This table lists the ionisation energy, electron affinity and minimum direct gap of 12 films with (11-20) faces. All values were calculated with optB88-vdW in CP2K. The crystal structures were relaxed beforehand, with PBEsol.

```
crystal,crystal structure,film,ionisation energy (eV),electron affinity (eV),minimum direct gap (eV)
KLuF4(11-20),R-3m,3.9 Å,7.5,1.6,5.9
BaCaF4(11-20),R-3m,4.1 Å,7.1,1.3,5.9
SnC(11-20),wurtzite,"7.1 Å, H-capped",5.0,2.1,3.2
LiNbO3(11-20),R3c,10.3 Å,7.2,4.1,3.2
AlBN2(11-20),–,"7 Å, Al at the surface",5.2,2.8,2.5
Zn5SeS4(11-20),R3m,5.7 Å,6.2,3.8,2.5
Ga3SbAs2(11-20),P3m1,4.1 Å,5.1,3.9,1.6
Ga2PN(11-20),R3m,7.0 Å,5.5,4.5,1.0
Mg3P2(11-20),P-3m1,12.4 Å,4.6,3.7,0.9
SrHfBiSb(11-20),R3m,4.3 Å,4.3,3.5,0.8
GaBSb2(11-20),P3m1,7.9 Å,4.7,4.3,0.8
Ga3In2As5(11-20),R3m,6.2 Å,5.0,4.6,0.7
```

In this set, KLuF4(11-20) has the highest ionisation energy: 7.5 eV. SrHfBiSb(11-20) lies at the other end, with 4.3 eV. There is a trend here. As the ionisation energy goes up, the minimum direct gap tends to go up too. Expect some exceptions.

Not every pair follows the trend. For Ga2PN(11-20) the ionisation energy is 5.5 eV and the minimum direct gap is 1.0 eV. For SnC(11-20) they are 5.0 eV and 3.2 eV. So Ga2PN(11-20) has the higher ionisation energy, but its minimum direct gap is smaller. BaCaF4(11-20) and LiNbO3(11-20) have nearly equal ionisation energy, 7.1 eV and 7.2 eV. Yet for BaCaF4(11-20) the minimum direct gap is 5.9 eV, and for LiNbO3(11-20) it is 3.2 eV. Split the table in two. The 3 crystals that contain antimony have a mean ionisation energy of 4.7 eV. The others have a mean of 5.9 eV.